Below are 11 crystals that contain zinc. For each, the table gives formation energy and minimum direct gap as calculated with PBEsol in GPAW.

```
crystal,structure,formation energy (eV/atom),minimum direct gap (eV)
Ca2ZnO3,P-6m2,-2.336,1.8
ZnCd3F8,Cmmm,-2.161,2.7
ZnSiH2O4,Pm,-1.758,3.6
Zn2SnO4,I-42d,-1.456,0.9
MgZnS2,P3m1,-1.108,2.4
CaZnSe2,P3m1,-1.091,1.3
MgZnTeSe,P3m1,-0.784,1.6
Zn2HgSe2S,I-4m2,-0.543,0.4
ZnCd2Hg2S5,Cm,-0.501,0.5
Mg2Zn3HgTe6,P3m1,-0.479,0.6
ZnGa2S4,Cccm,-0.467,0.5
```

For minimum direct gap, the top value is 3.6 eV, for ZnSiH2O4. The bottom value is 0.4 eV, for Zn2HgSe2S. Minimum direct gap and formation energy tend to move in opposite directions. Where the minimum direct gap is larger, the formation energy is mostly lower. ZnSiH2O4 goes against this: its minimum direct gap is larger than that of Ca2ZnO3 (3.6 eV against 1.8 eV), yet its formation energy is higher (-1.758 eV/atom against -2.336 eV/atom). A further case runs against the trend. MgZnTeSe has a larger minimum direct gap than Zn2SnO4 (1.6 eV and 0.9 eV). Even so, the formation energy of MgZnTeSe is higher than that of Zn2SnO4 (-0.784 eV/atom and -1.456 eV/atom). The 3 crystals that contain mercury have a mean minimum direct gap of 0.5 eV. The others have a mean minimum direct gap of 1.9 eV.